**Table of electron affinity, effective electron mass and ionisation energy: sheets that contain copper**

The table collects calculated electron affinity, effective electron mass and ionisation energy for 6 sheets that contain copper. The method was PBE+D3(BJ), and the program GPAW.

| crystal | form | electron affinity (eV) | electron mass (mₑ) | ionisation energy (eV) |
|---|---|---|---|---|
| CuH2SO5 | single layer | 6.22 | 5.3 | 6.839 |
| Al2Cu2Bi2S3Cl8 | single layer | 4.82 | 0.6 | 6.191 |
| CuTe2Cl | single layer | 4.16 | 1.6 | 5.001 |
| Cu2WSe2S2 | 2 layers | 4.12 | 1.3 | 5.405 |
| Cu2WS4 | single layer | 4.06 | 1.4 | 5.666 |
| CuI | single layer | 2.69 | 0.3 | 4.734 |

By and large, ionisation energy and electron affinity rise together in this table, with a higher ionisation energy usually meaning a larger electron affinity. Compare Cu2WS4 with CuTe2Cl. The ionisation energy of Cu2WS4 is 5.666 eV, that of CuTe2Cl 5.001 eV, and yet the electron affinity of Cu2WS4 (4.06 eV) is smaller than that of CuTe2Cl (4.16 eV). The electron affinity ranges from 2.69 eV for CuI to 6.22 eV for CuH2SO5.